**Crystals that contain copper, calculated minimum direct gaps**

The table below lists the minimum direct gaps of 16 crystals that contain copper, calculated at the G0W0@PBE level with ABINIT. Before these calculations, all structures had been relaxed using PBEsol. Unlike the other columns, the mean atomic mass is fixed by the formula and not calculated.

| crystal | mean atomic mass (u) | minimum direct gap (eV) |
|---|---|---|
| LiCuIBr (P3m1) | 69.3 | 2.834 |
| CuCl (rock salt) | 49.5 | 2.656 |
| LiCuBrCl (P3m1) | 46.5 | 2.602 |
| Rb2CuAuO2 (C2/m) | 77.2 | 2.011 |
| Cs2CuAuO2 (C2/m) | 93.1 | 1.875 |
| KTiCuN2 (P-4m2) | 35.7 | 1.704 |
| CuAgO (Cmcm) | 62.5 | 1.657 |
| CuH (wurtzite) | 32.3 | 1.563 |
| CsCuO (Cmcm) | 70.8 | 1.558 |
| RbTiCuN2 (P-4m2) | 45.0 | 1.541 |
| Cu3AgO2 (R-3m) | 55.1 | 1.510 |
| LiCuS (half-Heusler) | 34.2 | 1.478 |
| CuCl (wurtzite) | 49.5 | 1.448 |
| Cu2ICl (P3m1) | 72.4 | 1.072 |
| Cu2S (R-3m) | 53.1 | 0.618 |
| Cu2Se (R-3m) | 68.7 | 0.397 |

No clear trend links minimum direct gap with mean atomic mass across these crystals.